Here are calculated values for 10 point defects in crystals that contain oxygen, covering maximum atomic spin moment and maximum gap near the Fermi level, obtained with HSE06@PBE using GPAW 26.7.0. The geometries used here come from an earlier relaxation with PBEsol.

| crystal | crystal structure | defect | max. spin moment of an atom (μB) | max. gap near the Fermi level (eV) |
|---|---|---|---|---|
| HfSiGe2O8 | Cmmm | 6.25% N | 0.3 | 1.8 |
| SnSiO4 | P-42_1m | 12.5% N | 0.3 | 1.9 |
| Na3BiO4 | Cmmm | 6.25% N, −0.8% biaxial strain in the (001) plane | 0.3 | 2.0 |
| ZrO2 | Ccce | Zr vacancy, +2% biaxial strain in the (110) plane, cell of 23 atoms | 0.4 | 3.5 |
| Si2SnO6 | C2 | Bi-doped, cell of 36 atoms | 0.1 | 2.5 |
| Si2GeO6 | C2 | Si vacancy, cell of 35 atoms | 0.6 | 2.6 |
| ZrHfO4 | P2_1 | 6.25% N | 0.3 | 2.5 |
| SiO2 | Pna2_1 | 25% Sb | 0.2 | 3.3 |
| Y2Si2O7 | C2/m | Bi-doped, cell of 33 atoms | 0.2 | 3.1 |
| Si3GeO8 | P2/m | 6.25% P | 0.3 | 1.4 |

- The maximum gap near the Fermi level is largest for the Zr vacancy in ZrO2, at 3.5 eV, and smallest for Si3GeO8 with 6.25% P, at 1.4 eV.
- In this table the maximum gap near the Fermi level and the maximum atomic spin moment show no clear relation to each other.
- Splitting the table, the 3 crystals that contain germanium come to a mean maximum gap near the Fermi level of 1.9 eV, and the others to 2.7 eV.